Worked example: density and mean nearest-neighbour distance for crystals that contain tellurium

The density and mean nearest-neighbour distance of 12 crystals that contain tellurium are given below. These values come from calculations with PBEsol in VASP. The calculations do not produce the mean atomic mass. That value is fixed by the composition of each crystal.

```
crystal             density (g/cm³)  mean nearest-neighbour distance (Å)  mean atomic mass (u)
CdSn3Te4 (P4/mmm)              6.77                                3.072                122.37
LaAsTe (Pnma)                  6.88                                2.979                113.81
CdPb3Te2S2 (R-3m)              7.86                                2.972                131.67
LiHgTe (Pnma)                  7.97                                2.846                111.71
PdPtTe2 (P-6m2)               10.90                                2.782                139.18
GaCdBiTe (R3m)                 6.55                                2.727                129.68
NiPdTe4 (P2/m)                 8.18                                2.593                112.59
TiPt2Te2Se4 (C2/m)             7.80                                2.557                112.12
Hf4TeS7 (R3m)                  6.42                                2.554                 88.83
Zn2TeSe (Cm)                   5.59                                2.489                 84.33
Zn3HgTe2S2 (Cm)                5.95                                2.450                 89.51
Cu3TeS3Cl (R3m)                4.82                                2.294                 56.23
```

Of all the crystals, CdSn3Te4 has the largest mean nearest-neighbour distance, with 3.072 Å. At the other end stands Cu3TeS3Cl, with 2.294 Å. Next we compare the mean atomic mass with the mean nearest-neighbour distance. Crystals with a higher mean atomic mass mostly have a larger mean nearest-neighbour distance as well. PdPtTe2 and CdSn3Te4 run against this tendency. Although PdPtTe2 has the higher mean atomic mass (139.18 u, compared with 122.37 u for CdSn3Te4), its mean nearest-neighbour distance of 2.782 Å is smaller than the 3.072 Å of CdSn3Te4.